**Crystals of space group R-3m: net spin moment per atom and mean nearest-neighbour distance**

For 6 crystals of space group R-3m, the table gives the net spin moment per atom and mean nearest-neighbour distance as calculated with PBE in the unnamed plane-wave code.

```
crystal  net moment per atom (μB)  mean nearest-neighbour distance (Å)
MnS                           0.0                               2.5659
CoRu                          0.0                               2.5863
FePt                          1.6                               2.6979
GdYBi2                        1.7                               3.1798
GdYSb2                        1.7                               3.1148
GdYAs2                        1.7                               2.9254
```

The data show a broad trend in which the mean nearest-neighbour distance is larger where the net spin moment per atom is larger. Along GdYAs2 2.9254 Å, GdYSb2 3.1148 Å, GdYBi2 3.1798 Å, one element descends its group and the mean nearest-neighbour distance rises with each step. GdYBi2 has the largest mean nearest-neighbour distance in the table (3.1798 Å), and MnS has the smallest mean nearest-neighbour distance (2.5659 Å).